Table of net spin moment per atom and degree of spin polarisation near the Fermi level for crystals of three elements

Values of net spin moment per atom and degree of spin polarisation near the Fermi level for 8 crystals of three elements are given below. They were computed with Quantum ESPRESSO using PBE+D2. Structure relaxation was carried out with PBE prior to the calculations reported here.

<table>
<tr><th>crystal</th><th>net moment per atom (μB)</th><th>degree of spin polarisation (%)</th></tr>
<tr><td>MnPd2Sb (Heusler)</td><td>1.084</td><td>16.44</td></tr>
<tr><td>CaMnSi (P4/nmm)</td><td>0.663</td><td>17.47</td></tr>
<tr><td>TiAlCo2 (P4/mmm)</td><td>0.208</td><td>35.73</td></tr>
<tr><td>AlCoAg (P3m1)</td><td>0.389</td><td>51.08</td></tr>
<tr><td>AlCoCu (P3m1)</td><td>0.410</td><td>53.95</td></tr>
<tr><td>ScCo4Si (P-6m2)</td><td>0.684</td><td>60.46</td></tr>
<tr><td>YCo4Si (P-6m2)</td><td>0.663</td><td>63.28</td></tr>
<tr><td>Co3Ni3Pd2 (Pm)</td><td>1.044</td><td>76.29</td></tr>
</table>

Across the listed crystals, degree of spin polarisation near the Fermi level and net spin moment per atom vary without a clear connection. Degree of spin polarisation near the Fermi level ranges from 16.44 % for MnPd2Sb to 76.29 % for Co3Ni3Pd2.